The table below holds the outward shift of the neighbours, defect formation energy and gap between filled and empty levels for 15 point defects in crystals that contain selenium. All values are computed with PBE+D3(BJ) in GPAW.

| crystal | crystal structure | defect | mean outward shift of neighbours (Å) | defect formation energy (eV) | gap between filled and empty levels (eV) |
|---|---|---|---|---|---|
| Ga2TeSe | P-6m2 | Se-on-Te antisite, cell of 32 atoms | -0.06 | -0.57 | 0.187 |
| GaIn3Se4 | P3m1 | In-on-Ga antisite (site 2 of 2), cell of 48 atoms | 0.14 | 0.01 | 0.335 |
| Ga4TeSe3 | P3m1 | Te-on-Se antisite (site 3 of 3), cell of 32 atoms | 0.06 | 0.55 | 0.536 |
| As2Se3 | C2/m | Se vacancy (site 2 of 3), cell of 29 atoms | 0.04 | 1.17 | 0.315 |
| GaIn3TeSe3 | P3m1 | Se vacancy (site 1 of 3), cell of 31 atoms | -0.27 | 2.37 | 0.272 |
| GaIn3Te2Se2 | P3m1 | Se vacancy (next to 3 In), cell of 31 atoms | -0.26 | 2.46 | 0.159 |
| Ga8TeSe7 | P3m1 | Ga vacancy (site 1 of 8), cell of 47 atoms | -0.61 | 2.56 | 0.000 |
| MoSeS | Cm | Se vacancy (site 2 of 3), cell of 26 atoms | -0.02 | 2.85 | 0.392 |
| Al4SeS3 | P3m1 | Se vacancy, cell of 31 atoms | -0.26 | 2.87 | 0.902 |
| WSeS | P-3m1 | Se vacancy, cell of 23 atoms | -0.07 | 2.97 | 0.248 |
| WMoSeS3 | P3m1 | S vacancy (site 2 of 6), cell of 35 atoms | -0.05 | 3.50 | 0.459 |
| GaSe | R3m | Se-on-Ga antisite (site 2 of 2), −1% biaxial strain in the (0001) plane, cell of 28 atoms | 0.20 | 4.00 | 0.000 |
| WMoSe4 | P-3m1 | Se-on-W antisite, cell of 36 atoms | 0.13 | 4.67 | 0.000 |
| W2SeS3 | P-3m1 | W vacancy (next to 3 S and 3 Se), cell of 35 atoms | -0.03 | 5.28 | 0.000 |
| HfSeS | P2/m | Hf vacancy (next to 4 S and 2 Se), −3% biaxial strain in the (100) plane, cell of 23 atoms | 0.06 | 7.21 | 0.000 |

Across this table, the defect formation energy shows no clear dependence on the outward shift of the neighbours. Averaged over the 5 crystals that contain tellurium, the outward shift of the neighbours is -0.23 Å. For the rest it is 0.01 Å.